## Films that contain tin: mean nearest-neighbour distance, electron affinity, surface energy and ionisation energy

The following 9 films that contain tin were calculated with PBEsol in Quantum ESPRESSO, and the table gives their mean nearest-neighbour distance, electron affinity, surface energy and ionisation energy.

\begin{tabular}{lrrrrrr}
\hline
crystal & crystal structure & film & mean nearest-neighbour distance (Å) & electron affinity (eV) & surface energy (J/m²) & ionisation energy (eV) \\
\hline
Sc2SnO5(001) & Cmcm & 10.4 Å & 1.99 & 2.1 & 1.40 & 5.41 \\
SnO2(100) & rutile & 11.9 Å & 2.05 & 6.6 & 1.28 & 8.04 \\
SnGeSiC(11-20) & P3m1 & 3.7 Å & 1.99 & 4.1 & 0.86 & 4.84 \\
CaSnO3(0001) & R-3 & 5.1 Å & 2.10 & 1.2 & 0.82 & 4.00 \\
SnSO(001) & P2\_13 & 11.5 Å & 2.17 & 5.3 & 0.74 & 6.25 \\
Ba2Sn(010) & Pnma & 5.5 Å & 3.41 & 2.1 & 0.43 & 2.10 \\
SnPb2Te2Se(11-20) & P-3m1 & 8.9 Å & 2.91 & 4.0 & 0.34 & 4.60 \\
Sn2TeS(010) & Cm & 8.5 Å & 2.72 & 3.9 & 0.29 & 4.55 \\
Cs2SnCl6(111) & Fm-3m & 17.9 Å & 2.71 & 4.1 & 0.07 & 6.83 \\
\hline
\end{tabular}

There is a tendency for the mean nearest-neighbour distance to be smaller in crystals whose surface energy is higher, with some exceptions. A counterexample is Ba2Sn(010) against Cs2SnCl6(111): its surface energy is higher (0.43 J/m² against 0.07 J/m²), but its mean nearest-neighbour distance of 3.41 Å is larger than the 2.71 Å of Cs2SnCl6(111).